Results for crystals with the wurtzite structure: lattice parameter c and lattice thermal conductivity at 300 K

This table collects our PET-MAD-S 1.6+D3(BJ) results for the lattice parameter c and lattice thermal conductivity at 300 K of 8 crystals with the wurtzite structure. We run all calculations in UPET.

```
crystal  c (Å)  lattice thermal conductivity at 300 K (W/(m K))
BP       5.276                                           446.57
SiSn     6.978                                            58.15
MgTe     7.424                                            12.71
GaP      6.311                                           107.88
ZnTe     7.051                                            27.88
CdS      6.704                                            11.24
AlP      6.327                                           121.22
InP      6.821                                            65.93
```

The lattice parameter c tends to fall as the lattice thermal conductivity at 300 K rises: where the lattice thermal conductivity at 300 K is higher, the lattice parameter c is mostly smaller. The tendency does not hold for SiSn and CdS. Although SiSn has the higher lattice thermal conductivity at 300 K of the two, 58.15 W/(m K) against 11.24 W/(m K), its lattice parameter c of 6.978 Å is larger than the 6.704 Å of CdS.